Computed mean nearest-neighbour distance and band gap for a set of films with (11-20) faces that contain mercury

This table lists 17 films with (11-20) faces that contain mercury together with their mean nearest-neighbour distance and band gap, each computed with PBE as implemented in GPAW.

```
crystal            crystal structure                    film  mean nearest-neighbour distance (Å)  band gap (eV)
InHg(11-20)                        –  7 Å, Hg at the surface                                 3.08            0.0
Li6Ga2InHg(11-20)                  –  9 Å, Hg at the surface                                 2.73            0.0
In2HgPb(11-20)                     –  7 Å, Pb at the surface                                 3.05            0.0
HgSbTe2(11-20)                 P-6m2                   5.2 Å                                 2.79            0.0
In2TlHg(11-20)                     –  7 Å, Tl at the surface                                 3.06            0.0
In2AgHg(11-20)                     –  7 Å, Ag at the surface                                 2.90            0.0
Hg2TeSe(11-20)                  P3m1                   6.9 Å                                 2.70            1.0
ZnHgSe2(11-20)                   R3m                   8.5 Å                                 2.50            1.1
HgCdSe2(11-20)                     –  9 Å, Se at the surface                                 2.63            1.1
HgCdTe2(11-20)                  P3m1                   9.4 Å                                 2.81            1.1
ZnHgTeSe(11-20)                  R3m                   6.6 Å                                 2.57            1.2
Hg2SeS(11-20)                   P3m1                   6.5 Å                                 2.56            1.2
CdHgTeSe(11-20)                    –  9 Å, Te at the surface                                 2.70            1.2
CdHgS2(11-20)                    R3m                   6.3 Å                                 2.51            1.3
CdHgTeS(11-20)                   R3m                   4.4 Å                                 2.57            1.7
ZnHgSeS(11-20)                  P3m1                   4.1 Å                                 2.36            2.1
HgAs2O6(11-20)                 P-31m                   5.0 Å                                 1.81            2.6
```

The mean nearest-neighbour distance and the band gap broadly move in opposite directions: where the former is larger, the latter is usually smaller. Comparing CdHgTeS(11-20) with ZnHgSe2(11-20) illustrates a departure from the trend. With a mean nearest-neighbour distance of 2.57 Å against 2.50 Å, CdHgTeS(11-20) might be expected to follow the pattern, yet its band gap of 1.7 eV is larger than the 1.1 eV found for ZnHgSe2(11-20). The largest mean nearest-neighbour distance in the table belongs to InHg(11-20) (3.08 Å), and the smallest to HgAs2O6(11-20) (1.81 Å).